**Crystals of space group P2: volume per atom, formation energy and density**

The volume per atom, formation energy and density of 17 crystals of space group P2 were calculated with PBEsol. The program was VASP. The results are in the table. Unlike the other values, the mean atomic mass follows directly from the formula.

```json
[
  {"crystal": "Si4GeSn3", "volume per atom (Å³)": 25.287, "formation energy (eV/atom)": 0.127, "density (g/cm³)": 4.4, "mean atomic mass (u)": 67.64},
  {"crystal": "In7Cu2Ag2Au", "volume per atom (Å³)": 19.975, "formation energy (eV/atom)": -0.024, "density (g/cm³)": 9.3, "mean atomic mass (u)": 111.96},
  {"crystal": "AuPdSn6Bi2", "volume per atom (Å³)": 25.229, "formation energy (eV/atom)": -0.171, "density (g/cm³)": 9.4, "mean atomic mass (u)": 143.36},
  {"crystal": "ZnHgSe2", "volume per atom (Å³)": 22.650, "formation energy (eV/atom)": -0.315, "density (g/cm³)": 7.8, "mean atomic mass (u)": 105.98},
  {"crystal": "Zn6TeSe3S2", "volume per atom (Å³)": 20.002, "formation energy (eV/atom)": -0.497, "density (g/cm³)": 5.7, "mean atomic mass (u)": 68.41},
  {"crystal": "Zn2SeS", "volume per atom (Å³)": 18.732, "formation energy (eV/atom)": -0.578, "density (g/cm³)": 5.4, "mean atomic mass (u)": 60.45},
  {"crystal": "ZrMoSi4", "volume per atom (Å³)": 14.650, "formation energy (eV/atom)": -0.588, "density (g/cm³)": 5.7, "mean atomic mass (u)": 49.92},
  {"crystal": "Zr2TiMoSi8", "volume per atom (Å³)": 14.842, "formation energy (eV/atom)": -0.613, "density (g/cm³)": 5.1, "mean atomic mass (u)": 45.91},
  {"crystal": "TiVMoSi6", "volume per atom (Å³)": 13.169, "formation energy (eV/atom)": -0.616, "density (g/cm³)": 5.1, "mean atomic mass (u)": 40.36},
  {"crystal": "HfTaNbSi6", "volume per atom (Å³)": 14.779, "formation energy (eV/atom)": -0.624, "density (g/cm³)": 7.8, "mean atomic mass (u)": 68.98},
  {"crystal": "ZrTaNbSi6", "volume per atom (Å³)": 14.921, "formation energy (eV/atom)": -0.633, "density (g/cm³)": 6.6, "mean atomic mass (u)": 59.29},
  {"crystal": "Zr2TiTaSi8", "volume per atom (Å³)": 15.119, "formation energy (eV/atom)": -0.633, "density (g/cm³)": 5.8, "mean atomic mass (u)": 53.00},
  {"crystal": "TiNbMoSi6", "volume per atom (Å³)": 13.799, "formation energy (eV/atom)": -0.642, "density (g/cm³)": 5.4, "mean atomic mass (u)": 45.03},
  {"crystal": "TiTaNbSi6", "volume per atom (Å³)": 14.176, "formation energy (eV/atom)": -0.650, "density (g/cm³)": 6.4, "mean atomic mass (u)": 54.47},
  {"crystal": "KNa5Sb2O8", "volume per atom (Å³)": 12.951, "formation energy (eV/atom)": -1.715, "density (g/cm³)": 4.2, "mean atomic mass (u)": 32.85},
  {"crystal": "HfTi2GeO8", "volume per atom (Å³)": 11.786, "formation energy (eV/atom)": -2.897, "density (g/cm³)": 5.6, "mean atomic mass (u)": 39.57},
  {"crystal": "LuScTa2O8", "volume per atom (Å³)": 11.892, "formation energy (eV/atom)": -3.336, "density (g/cm³)": 8.3, "mean atomic mass (u)": 59.15}
]
```

Crystals with a higher formation energy mostly have a larger volume per atom as well. ZrMoSi4 has a higher formation energy than Zr2TiTaSi8 (-0.588 eV/atom against -0.633 eV/atom). Yet its volume per atom is smaller: 14.650 Å³ against 15.119 Å³. Of all the crystals, Si4GeSn3 has the largest volume per atom. It is 25.287 Å³. At the other end stands HfTi2GeO8, with 11.786 Å³. Now group the crystals. Those that contain oxygen number 3. Their volume per atom averages 12.210 Å³, against 17.666 Å³ for the others. The series TiTaNbSi6 14.176 Å³, ZrTaNbSi6 14.921 Å³, HfTaNbSi6 14.779 Å³ changes one element down a group. The volume per atom changes direction along the way. These calculations do not show whether all of these crystals can be made. Some exist only on paper.